Calculated maximum atomic spin moment and maximum gap near the Fermi level for point defects in crystals that contain oxygen

The 16 point defects in crystals that contain oxygen in the table come with their maximum atomic spin moment and maximum gap near the Fermi level. These are HSE06 results from the unnamed code. Before these calculations, all structures had been relaxed with r2SCAN.

| crystal | crystal structure | defect | max. spin moment of an atom (μB) | max. gap near the Fermi level (eV) |
|---|---|---|---|---|
| Y2Ti2O7 | Fd-3m | F-doped, cell of 44 atoms | 0.31 | 3.1 |
| ZnGeO3 | Pnma | Ga-doped, cell of 40 atoms | 0.10 | 3.7 |
| ZnH2O2 | – | Ni-doped, sheet, cell of 45 atoms | 1.73 | 3.5 |
| BaO2 | I4/mmm | far pair of B dopants, cell of 24 atoms | 0.08 | 2.8 |
| FeBO3 | R-3c | B-on-Fe antisite, cell of 40 atoms | 4.08 | 3.6 |
| TaInO4 | P2/c | In vacancy, cell of 23 atoms | 0.68 | 2.8 |
| LuYTa2O8 | C2 | far pair of N dopants, cell of 24 atoms | 0.60 | 2.6 |
| HfO2 | P2_1/c | 12.5% Cd | 0.59 | 4.4 |
| Ge2SnO6 | C2/c | Ga-doped, cell of 36 atoms | 0.35 | 3.6 |
| LiLa2FeO6 | R-3 | S-doped, cell of 40 atoms | 2.79 | 2.0 |
| SrO2 | Cmcm | La-doped, cell of 36 atoms | 0.50 | 3.1 |
| Na3LiAl4O8 | C2 | Al vacancy (site 1 of 3), cell of 31 atoms | 0.64 | 3.3 |
| Si3GeO8 | C2 | Ga-doped, cell of 48 atoms | 0.23 | 5.9 |
| Mg2SiO4 | spinel | In-doped, cell of 56 atoms | 0.23 | 4.5 |
| TiO2 | rutile | 6.25% Br | 0.18 | 3.2 |
| Ag2ReTcO8 | I-4 | Ag vacancy (site 1 of 2), cell of 23 atoms | 0.26 | 2.6 |

The largest maximum gap near the Fermi level in the table belongs to Ga-doped Si3GeO8, at 5.9 eV. The smallest belongs to S-doped LiLa2FeO6, at 2.0 eV. In these crystals, maximum gap near the Fermi level and maximum atomic spin moment do not appear to be related in any clear way. Among the entries, 3 contain germanium. Their maximum gap near the Fermi level averages 4.4 eV, while the other crystals average 3.2 eV.